# Point defects in crystals that contain gold: computed distance to the site's neighbours and change in volume per atom

We calculate the distance to the site's neighbours and change in volume per atom of 17 point defects in crystals that contain gold with PBEsol, using the unnamed plane-wave code, and collect the results in the table below.

```
crystal	crystal structure	defect	mean distance to neighbours (Å)	change in volume (%)
Ca2AuN	Cmcm	12.5% Ti	1.86	-3.89
CoAuSi2	Pmn2_1	25% Cu	2.53	-3.17
Mg4Ag3Au	Im-3m	Cu-doped, cell of 32 atoms	2.74	-1.40
NbAu3Te4	P-43m	As-doped, cell of 32 atoms	2.51	-0.73
LiAuF6	R-3	Ag-doped, cell of 32 atoms	1.90	-0.66
In3Ag4Au	P-6m2	Cd-doped, cell of 32 atoms	3.23	-0.35
KAuS	Cmcm	N-doped, cell of 24 atoms	1.98	-0.15
AuPt7	Fm-3m	3.57% Pd	2.78	-0.13
CuAu	P4/mmm	Ag-doped, cell of 32 atoms	2.73	-0.07
LaAu	Cmcm	Ag-doped, −0.5% biaxial strain in the (001) plane, cell of 24 atoms	3.15	0.22
LaAuPb	P6_3mc	Sr-doped, cell of 24 atoms	3.50	0.22
Au	fcc	Hf-doped, cell of 27 atoms	2.87	0.75
CuAuSn2	P-6m2	Bi-doped, cell of 32 atoms	2.92	0.90
Cs2CuAuO2	C2/m	Pb-doped, cell of 36 atoms	2.25	1.78
SrCaAu4O8	I-4	6.25% Cl	2.32	3.97
Au5Sn	R32	Pb-doped, cell of 24 atoms	3.10	4.08
AuPO4	C2/c	4.17% Se	2.20	5.15
```

The change in volume per atom does not follow the distance to the site's neighbours in any clear way across these crystals. Close values of the distance to the site's neighbours (3.15 Å for Ag-doped LaAu, 3.10 Å for Pb-doped Au5Sn) do not bring close values of the change in volume per atom, which are 0.22 % and 4.08 %.